# Computed ionisation energy, minimum direct gap and electron affinity of films that contain gallium

The table lists the ionisation energy, minimum direct gap and electron affinity of 7 films that contain gallium, calculated at the HSE06 level with the unnamed code. The geometries used here were obtained from an earlier relaxation with r2SCAN.

| crystal | crystal structure | film | ionisation energy (eV) | minimum direct gap (eV) | electron affinity (eV) |
|---|---|---|---|---|---|
| Ga2AgAsSe2(100) | I-4m2 | 4.0 Å | 4.86 | 0.9 | 3.92 |
| AlGa2In2Sb5(11-20) | R3m | 6.8 Å | 5.01 | 1.0 | 4.37 |
| Ga4CdBi4S(010) | R3m | 6.6 Å | 4.65 | 1.0 | 3.95 |
| AlGa2InSb4(11-20) | R3m | 11.0 Å | 4.96 | 1.2 | 3.88 |
| Ga3InSb2As2(11-20) | P3m1 | 10.7 Å | 5.02 | 1.2 | 3.83 |
| Al3GaP2N2(11-20) | P3m1 | 8.7 Å | 5.54 | 1.9 | 3.67 |
| GaAlN2(11-20) | R3m | 7.8 Å | 6.25 | 3.1 | 3.11 |

Crystals with a larger minimum direct gap tend to have a smaller electron affinity. A counterexample is given by AlGa2In2Sb5(11-20) and Ga2AgAsSe2(100). With a minimum direct gap of 1.0 eV, AlGa2In2Sb5(11-20) exceeds Ga2AgAsSe2(100) (0.9 eV) in this respect, but its electron affinity, 4.37 eV, is larger than the 3.92 eV found for Ga2AgAsSe2(100). The minimum direct gap ranges from 0.9 eV for Ga2AgAsSe2(100) to 3.1 eV for GaAlN2(11-20). Crystals that contain aluminium, 4 in number, show a mean minimum direct gap of 1.8 eV, whereas the others show a mean of 1.0 eV.